## Table of effective hole mass and band gap for crystals that contain phosphorus

This table gives calculated effective hole mass and band gap for 7 crystals that contain phosphorus. The method is PBE+D3, and the program is PySCF. The crystal structures had been relaxed with PBEsol before these calculations.

```
crystal            hole mass (mₑ)  band gap (eV)
Au3PS3 (R3c)                 1.00           1.50
Au6AsPS6 (R3)                0.96           1.39
Al2Ga3InP6 (P3m1)            0.32           1.16
Ga3BP4 (P-43m)               0.31           1.17
GaB3P4 (P-43m)               0.25           0.42
InP (wurtzite)               0.16           0.71
GaIn3P4 (P-43m)              0.15           0.82
```

The effective hole mass and the band gap tend to rise together: a larger effective hole mass usually comes with a larger band gap. GaB3P4 and GaIn3P4 go against the tendency. With 0.25 mₑ against 0.15 mₑ, the effective hole mass of GaB3P4 is larger, while its band gap, 0.42 eV, is smaller than that of GaIn3P4, 0.82 eV.